We report calculated minimum direct gap and effective hole mass for 10 crystals that contain bismuth. Calculations used PBEsol in FLEUR MaX-R8.1. Crystal structures were relaxed beforehand with PBE. The mean atomic masses listed are formula-based values, not calculation results.

```
crystal,structure,minimum direct gap (eV),hole mass (mₑ),mean atomic mass (u)
BaLiBi,P-62m,0.5,0.1,117.75
Mn2BiI,P-6m2,0.4,0.4,111.44
Bi2SeO2,I4/mmm,1.3,0.5,105.79
AgBiO2,C2/c,1.5,0.6,87.21
NaBiSeS,I4_1md,0.8,0.2,85.75
RbBiO2,R-3m,1.6,1.9,81.61
LiBeBi,P4/nmm,0.5,0.2,74.98
NaBiO2,R-3m,1.5,2.5,65.99
CsLi6BiO6,R-3m,1.4,1.7,34.25
RbLi6BiO6,R-3m,1.5,1.6,30.86
```

The data show a general trend of minimum direct gap rising with effective hole mass. CsLi6BiO6 deviates from this trend: its effective hole mass (1.7 mₑ) exceeds that of AgBiO2 (0.6 mₑ), yet its minimum direct gap (1.4 eV) is smaller than that of AgBiO2 (1.5 eV).